Listed here are 10 crystals that contain tantalum with their formation energy, mean nearest-neighbour distance and density, calculated with PBEsol in the unnamed code. Unlike the other columns, the mean atomic mass comes from the formula, not from the calculations.

```
crystal	structure	formation energy (eV/atom)	mean nearest-neighbour distance (Å)	mean atomic mass (u)	density (g/cm³)
LuScTa2O8	Cm	-3.163	1.9613	59.15	7.7
LaScTaNbO8	Cm	-3.146	1.9681	48.81	6.1
TaC	P3m1	-0.042	2.0668	96.48	11.7
Ta2NbRuN4	Pmm2	-0.824	2.1337	76.49	12.1
TaNb5C3N3	Cm	-0.920	2.1829	60.29	9.3
Hf3Ta5C5	Cm	-0.722	2.1834	115.41	14.2
Ta3Nb4VC6N2	Cm	-0.491	2.1837	66.59	10.2
Ta3PC2	R32	-0.284	2.3125	99.64	12.9
Ta2V2Si4AsP3	I4mm	-0.618	2.4873	62.00	7.3
TaAl	P-3m1	-0.006	2.8121	103.97	10.2
```

Of all entries, TaAl has the largest mean nearest-neighbour distance (2.8121 Å). LuScTa2O8 has the smallest (1.9613 Å). Where the formation energy is higher, the mean nearest-neighbour distance is usually larger too. For TaC and Hf3Ta5C5 the order is not as expected. TaC has a higher formation energy (−0.042 eV/atom against −0.722 eV/atom) and a smaller mean nearest-neighbour distance (2.0668 Å against 2.1834 Å).